Change in volume per atom and distance to the site's neighbours of point defects in crystals that contain antimony: Calculated Values

This table covers 8 point defects in crystals that contain antimony. Their change in volume per atom and distance to the site's neighbours come from SevenNet-l3i5+D3(BJ) calculations run in SevenNet.

```
crystal,crystal structure,defect,change in volume (%),mean distance to neighbours (Å)
BiSb3Te5Se,R3m,"P-doped, cell of 30 atoms",-2.219,2.6611
Sb2Se3,Pnma,"I-doped, cell of 40 atoms",1.777,3.1244
SbSeI,Pnma,12.5% Pb,-0.012,3.0779
Sb4Se3SI4,Pm,"P-doped, cell of 24 atoms",-1.385,2.6061
BiSb3Se6,R3m,4.17% P,-0.859,2.7039
BiSbTe2Se,R3m,25% Sn,-0.076,3.0872
SbI3,R-3,"Se-doped, cell of 32 atoms",-0.863,2.6293
Sn2Sb2Te5,Cm,"Se-doped, cell of 36 atoms",-0.637,2.9855
```

The change in volume per atom and the distance to the site's neighbours mostly rise together across the table. The tendency fails for SbSeI with 12.5% Pb and BiSbTe2Se with 25% Sn. Although SbSeI with 12.5% Pb has the larger change in volume per atom, −0.012 % against −0.076 %, its distance to the site's neighbours of 3.0779 Å is smaller than the 3.0872 Å of BiSbTe2Se with 25% Sn. The distance to the site's neighbours ranges from 2.6061 Å for P-doped Sb4Se3SI4 to 3.1244 Å for I-doped Sb2Se3.